Computed values of band gaps for crystals of space group Imm2

For 10 crystals of space group Imm2, the band gaps were computed at the TASK level with GPAW. The results are collected in the table. All crystal structures had first been relaxed with r2SCAN before the values were calculated. The mean atomic mass given in the table is derived from the formula, not from the calculations.

| crystal | band gap (eV) | mean atomic mass (u) |
|---|---|---|
| SrCaTi2O6 | 2.96 | 32 |
| CdHg2Se2S | 0.65 | 117 |
| Ga3AsP2 | 2.28 | 58 |
| Ga3In2As5 | 1.01 | 81 |
| AlIn2Sb3 | 1.14 | 104 |
| AlIn2As3 | 1.50 | 80 |
| AlIn2P3 | 2.53 | 58 |
| In3AsP2 | 1.33 | 80 |
| YScAlN3 | 1.42 | 34 |
| MgZn2Se2S | 3.46 | 58 |

Where the mean atomic mass is higher, the band gap is, as a rule, smaller. Against this trend, the band gap of Ga3AsP2 (2.28 eV) is larger than that of YScAlN3 (1.42 eV), even though the mean atomic mass of Ga3AsP2 (58 u) is higher than that of YScAlN3 (34 u). When one element is replaced by its heavier group homologues, as in AlIn2P3 2.53 eV, AlIn2As3 1.50 eV, AlIn2Sb3 1.14 eV, the band gap is found to decrease at each step.